**Maximum atomic spin moment and distance to the site's neighbours of point defects in crystals that contain zirconium**

Below are maximum atomic spin moment and distance to the site's neighbours of 13 point defects in crystals that contain zirconium. They come from r2SCAN calculations run in VASP 6.6.1.

| crystal | crystal structure | defect | max. spin moment of an atom (μB) | mean distance to neighbours (Å) |
|---|---|---|---|---|
| ZrMnF6 | Fm-3m | In-doped, cell of 32 atoms | 4.591 | 2.10 |
| ZrTi2N3 | Immm | 25% Mn | 4.166 | 2.23 |
| ZrCo2Si2 | I4/mmm | V-doped, cell of 25 atoms | 2.002 | 2.94 |
| ZrN | rock salt | 3.7% V | 1.999 | 2.26 |
| ZrSe2 | P2_1/c | 25% Nb | 0.764 | 2.70 |
| ZrGe3O8 | Immm | Nb-doped, cell of 24 atoms | 0.693 | 2.03 |
| Zr3HfO8 | Pmm2 | 6.25% N | 0.557 | 2.13 |
| Sr2ZrSnO6 | I4/m | 8.33% N | 0.553 | 2.11 |
| ZrHfO4 | Pc | La-doped, cell of 24 atoms | 0.519 | 2.42 |
| ZrO2 | P4_2/mnm | 12.5% F | 0.355 | 2.32 |
| BaZrO3 | cubic perovskite | As-doped, cell of 40 atoms | 0.352 | 2.48 |
| Zr2HfTiO8 | I-4 | 25% Lu | 0.169 | 2.30 |
| Zr3N4 | Fd-3m | 16.7% Al | 0.117 | 1.99 |

V-doped ZrCo2Si2 has the largest distance to the site's neighbours in the table, at 2.94 Å. Zr3N4 with 16.7% Al has the smallest, at 1.99 Å. No clear pattern links the maximum atomic spin moment to the distance to the site's neighbours in this set. With a maximum atomic spin moment of 2.002 μB, V-doped ZrCo2Si2 nearly matches ZrN with 3.7% V at 1.999 μB. The distance to the site's neighbours is 2.94 Å for V-doped ZrCo2Si2 but 2.26 Å for ZrN with 3.7% V.